We ran LDA in VASP on 9 crystals of space group Amm2 that contain phosphorus. What came out is the lattice parameter a, lattice parameter b and density you see in the table.

```
crystal     a (Å)  b (Å)  density (g/cm³)
In4P3N      3.954  7.967             5.32
In4AsP3     4.160  8.321             5.11
Ga3InAs2P2  3.969  7.925             5.03
Ga4SbP3     3.931  7.878             4.75
Ga4P3N      3.654  7.338             4.62
Ga4AsP3     3.854  7.708             4.58
GaB3P2N2    3.043  6.074             3.94
Al4AsP3     3.884  7.768             2.76
Al4P3N      3.640  7.349             2.59
```

Put the lattice parameter b next to the lattice parameter a. Mostly, when one goes up, so does the other. Here's an exception. The lattice parameter b of In4P3N, 7.967 Å, is larger than the 7.925 Å of Ga3InAs2P2. Even so, the lattice parameter a of In4P3N is smaller: 3.954 Å, where Ga3InAs2P2 has 3.969 Å.

Here's a series where just one element moves down its group: Al4P3N 3.640 Å, Ga4P3N 3.654 Å, In4P3N 3.954 Å. Each step raises the lattice parameter a. Split the table. The 4 crystals that contain nitrogen have a mean lattice parameter a of 3.573 Å. The others have 3.960 Å. Which crystal has the largest lattice parameter a? That's In4AsP3, at 4.160 Å. The smallest belongs to GaB3P2N2, at 3.043 Å. LDA usually gives volumes slightly smaller than measured. So its densities come out slightly too high.